## Calculated elastic constant C11, c-axis Drude plasma energy and c-axis product of resistivity and mean free path for crystals that contain iron

This entry holds the elastic constant C11, c-axis Drude plasma energy and c-axis product of resistivity and mean free path of 12 crystals that contain iron, as calculated with PBEsol in VASP 6.6.1.

```
crystal   structure  C11 (GPa)  c-axis Drude plasma energy (eV)  c-axis product of resistivity and mean free path (×10⁻¹⁶ Ω m²)
MnFeNi         P3m1        526                             3.67                                                           14.86
CaFe2As2     I4/mmm        228                             3.81                                                           13.67
FePd        WC type        299                             5.05                                                           11.88
FeNiPt         P3m1        399                             5.17                                                           11.27
FePt         P4/mmm        446                             6.09                                                           10.13
ZrFe2Si2     I4/mmm        301                             4.88                                                            9.35
FePd         P4/mmm        365                             6.33                                                            9.19
FeCoNi         I4mm        355                             5.71                                                            8.20
FeCu         P4/mmm        285                             6.52                                                            7.42
FeCo      CsCl type        290                             6.39                                                            7.14
VFe       CsCl type        299                             5.65                                                            5.26
MnFe2Co        P3m1        552                             5.66                                                            4.60
```

Across these crystals, the c-axis Drude plasma energy does not follow the elastic constant C11 in any obvious way. The elastic constant C11 is highest for MnFe2Co, with 552 GPa, and lowest for CaFe2As2, with 228 GPa.